Using SevenNet-l3i5 as implemented in SevenNet, the mean nearest-neighbour distances of 14 crystals of space group P-3m1 that contain carbon were calculated. The results are shown below. The mean atomic mass is taken from the formula of each crystal, not from the calculations.

```
crystal       mean atomic mass (u)  mean nearest-neighbour distance (Å)
LiCuB2C2                     19.35                                 1.84
TiAl4C4                      22.65                                 2.02
CaAl2C2                      23.61                                 2.19
Ti3Cr3Al2C4                  33.47                                 2.15
Ti4Al2CN                     33.93                                 2.29
HfAl4C4                      37.16                                 2.04
Zr3Hf3Al6C10                 49.60                                 2.14
Zr3CN2                       52.28                                 2.31
Nb2CN                        52.96                                 2.23
TiWCN                        64.43                                 2.18
TiTa2C3                      74.30                                 2.22
HfNbAlC                      77.60                                 2.39
ZrHf2CN2                     81.37                                 2.30
ScTaInC                      88.18                                 2.43
```

Taken as a whole, the table shows a tendency for the mean nearest-neighbour distance to be larger in crystals whose mean atomic mass is higher. For TiWCN (mean atomic mass 64.43 u, mean nearest-neighbour distance 2.18 Å) and Ti4Al2CN (mean atomic mass 33.93 u, mean nearest-neighbour distance 2.29 Å), the tendency fails: the higher mean atomic mass belongs to TiWCN, yet its mean nearest-neighbour distance is smaller. Among these crystals, ScTaInC has the largest mean nearest-neighbour distance, at 2.43 Å, and LiCuB2C2 the smallest, at 1.84 Å.